We calculated the transverse speed of sound, volume per atom and density of 14 crystals that contain boron with SevenNet-0, using SevenNet. The results are given in the table.

| crystal | transverse speed of sound (km/s) | volume per atom (Å³) | density (g/cm³) |
|---|---|---|---|
| MgCdB4C4 (P2/m) | 3.665 | 10.3 | 3.66 |
| Zr4Hf2B5C (P3m1) | 3.413 | 14.2 | 7.67 |
| SiPbB2O6 (R-3) | 3.165 | 10.7 | 5.46 |
| GePbB2O6 (R-3) | 2.917 | 11.4 | 5.78 |
| AlInB2N4 (P3m1) | 2.789 | 9.4 | 4.86 |
| SnPbB2O6 (R-3) | 2.614 | 12.5 | 5.90 |
| LaLuRh6B4 (P6/mmm) | 2.564 | 13.5 | 9.96 |
| Ba2ZnB6O12 (R-3) | 2.485 | 12.0 | 3.92 |
| GaBAs2 (I-42d) | 2.455 | 18.1 | 5.27 |
| Ba3CaMg2B3O9F3 (R3) | 2.455 | 14.6 | 3.98 |
| MoB2 (P6/mmm) | 2.388 | 8.9 | 7.32 |
| AlB5Sb6 (Cm) | 2.386 | 19.8 | 5.69 |
| Ba3Mg2CdB3O9F3 (R3) | 2.383 | 14.5 | 4.39 |
| NiB (CsCl type) | 2.345 | 7.9 | 7.30 |

No clear relation between the volume per atom and the transverse speed of sound is apparent in these data. Of all entries, MgCdB4C4 has the highest transverse speed of sound (3.665 km/s). NiB has the lowest (2.345 km/s).